The table below lists the outward shift of the neighbours and defect formation energy of 7 point defects in crystals that contain phosphorus, all calculated with PBE in VASP 6.6.1.

| crystal | crystal structure | defect | mean outward shift of neighbours (Å) | defect formation energy (eV) |
|---|---|---|---|---|
| Al2Ga3InP3N3 | P31m | P vacancy (next to 1 Al and 3 Ga), cell of 35 atoms | -0.09 | 1.240 |
| In4As3P | P3m1 | In-on-As antisite (site 1 of 3), cell of 32 atoms | 0.13 | 1.780 |
| TaNbP2 | Imm2 | Ta-on-Nb antisite, −2% biaxial strain in the (001) plane, cell of 36 atoms | 0.00 | 0.173 |
| Al2In3P5 | R3m | Al vacancy (site 2 of 2), cell of 29 atoms | 0.00 | 4.746 |
| AlGa3As2P2 | R3m | Ga-on-Al antisite, cell of 32 atoms | 0.01 | 0.291 |
| Al2AsP | P3m1 | P-on-Al antisite (next to 3 As and 1 P), +1.2% biaxial strain in the (0001) plane, cell of 36 atoms | 0.05 | 2.626 |
| In5SbAsP3 | R3m | As-on-P antisite (site 2 of 3), cell of 30 atoms | 0.06 | -0.054 |

For this set, the defect formation energy and the outward shift of the neighbours appear to be unrelated. Of the crystals in the table, 4 contain arsenic. Their mean outward shift of the neighbours is 0.06 Å, compared with -0.03 Å for all the others. The defects are neutral, and their energies are for atoms exchanged with the pure elements.